**Surface energy and minimum direct gap of films with (11-20) faces**

Listed here are 10 films with (11-20) faces with their surface energy and minimum direct gap, as calculated with LDA in SIESTA.

| crystal | crystal structure | film | surface energy (J/m²) | minimum direct gap (eV) |
|---|---|---|---|---|
| Zn2CdSe3(11-20) | P3m1 | 8.1 Å | 0.50 | 1.907 |
| AlP(11-20) | wurtzite | 9.7 Å | 1.06 | 1.843 |
| ScInCdO4(11-20) | R3m | 8.5 Å | 1.31 | 1.651 |
| InSb(11-20) | wurtzite | 9.2 Å | 0.48 | 1.145 |
| Hg2AsI(11-20) | R3m | 8.9 Å | 0.24 | 1.141 |
| NaSnP(11-20) | P6_3mc | 5.8 Å | 0.67 | 1.067 |
| CaZn2Sb2(11-20) | P-3m1 | 8.8 Å | 0.69 | 0.884 |
| GeSn2C(11-20) | P3m1 | 7.9 Å | 0.60 | 0.612 |
| In3As2N(11-20) | P3m1 | 6.0 Å | 0.59 | 0.577 |
| Bi(11-20) | R-3m | 6.8 Å | 0.58 | 0.282 |

Between surface energy and minimum direct gap there is no evident link in these data. The minimum direct gap ranges from 0.282 eV for Bi(11-20) to 1.907 eV for Zn2CdSe3(11-20).